## Computed distance to the site's neighbours and change in volume per atom for point defects in crystals that contain germanium

The table lists the distance to the site's neighbours and change in volume per atom of 15 point defects in crystals that contain germanium, calculated with PET-OMat-S in UPET.

```
crystal,crystal structure,defect,mean distance to neighbours (Å),change in volume (%)
SiGe7,P-43m,"C-doped, cell of 64 atoms",2.116,-1.986
Si3GeC2,P3m1,"Sb-doped, cell of 24 atoms",2.209,3.373
Hf3Ge3N8,P-6,"Bi-doped, cell of 28 atoms",2.209,3.877
Mg2GeO4,spinel,"Ag-doped, cell of 56 atoms",2.239,1.456
Si15Ge,Amm2,"P-doped, cell of 32 atoms",2.364,-0.637
RuGeS,Pmn2_1,12.5% Mn,2.386,-0.673
Si2Ge,P3m1,"Ga-doped, cell of 24 atoms",2.427,0.857
SiGe9,R3m,"As-doped, cell of 40 atoms",2.557,0.848
Si3Ge4Sn,P-43m,"Mg-doped, cell of 32 atoms",2.564,-0.189
Co4Si3Ge,R3,"Ga-doped, cell of 32 atoms",2.589,-0.037
WSiGe,Cmmm,"Ga-doped, cell of 36 atoms",2.719,0.540
MoGe2,I4/mmm,"Ti-doped, cell of 27 atoms",2.743,0.463
Ge7C,P3m1,14.3% Bi,2.790,12.303
Si2Ge13Sn,P3m1,"Bi-doped, cell of 48 atoms",2.815,1.594
Nb3Ge,Pm-3n,"Al-doped, cell of 32 atoms",2.898,0.297
```

Al-doped Nb3Ge has the largest distance to the site's neighbours in the table, at 2.898 Å, and C-doped SiGe7 the smallest, at 2.116 Å. Across the table, the change in volume per atom varies without evident dependence on the distance to the site's neighbours.